**Net spin moments per atom of crystals of space group P-3m1**

Here are the calculated net spin moments per atom of 10 crystals of space group P-3m1. Method: PBEsol+SOC, run in VASP 6.6.1. The structures were relaxed beforehand with PBEsol. Mean atomic masses come from the formulas, not from the calculations.

| crystal | net moment per atom (μB) | mean atomic mass (u) |
|---|---|---|
| Gd2O3 | 2.8 | 72.5 |
| CaMn2Bi2 | 1.7 | 113.6 |
| GdInO3 | 1.4 | 64.0 |
| Co3Pt2 | 1.1 | 113.4 |
| CoNi2 | 1.0 | 58.8 |
| FeNi4Pd | 0.9 | 66.2 |
| CaMn2P2 | 0.7 | 42.4 |
| Fe2Si | 0.7 | 46.6 |
| NiCu | 0.2 | 61.1 |
| LaTiAl2O6 | 0.1 | 33.7 |

Of all crystals here, Gd2O3 has the largest net spin moment per atom (2.8 μB) and LaTiAl2O6 the smallest net spin moment per atom (0.1 μB). The net spin moment per atom and the mean atomic mass mostly go together: a larger net spin moment per atom usually means a higher mean atomic mass. The trend fails for CaMn2P2 and NiCu. CaMn2P2 has the larger net spin moment per atom of the two, 0.7 μB against 0.2 μB. Still, its mean atomic mass is lower, at 42.4 u against 61.1 u.